Listed here are 7 films that contain carbon together with their density of states near the Fermi level and work function, which were computed with vdW-DF-C09 using SIESTA. The calculations start from structures that had already been relaxed with PBE.

| crystal | crystal structure | film | DOS within 0.2 eV of the Fermi level (states/eV per atom) | work function (eV) |
|---|---|---|---|---|
| Hf3TiC2N2(110) | P4mm | 9.1 Å | 0.197 | 3.0 |
| Nb2CN(11-20) | P3m1 | 8.3 Å | 0.524 | 3.8 |
| Ta2VC3(10-10) | P-3m1 | 8.1 Å | 0.417 | 4.0 |
| Ta4NbC5(100) | C2/m | 4.6 Å | 0.453 | 4.3 |
| LiScBC2(110) | – | 9 Å, Li at the surface | 0.366 | 4.8 |
| MoSi3C4(11-20) | P3m1 | 4.7 Å | 0.303 | 4.8 |
| ScBeBC2(110) | – | 9 Å, Be at the surface | 0.434 | 5.6 |

At one end of the range stands Nb2CN(11-20), whose density of states near the Fermi level of 0.524 states/eV per atom is the highest in the table, and at the other end Hf3TiC2N2(110), with 0.197 states/eV per atom. Across these entries, the work function does not follow the density of states near the Fermi level in any recognizable way.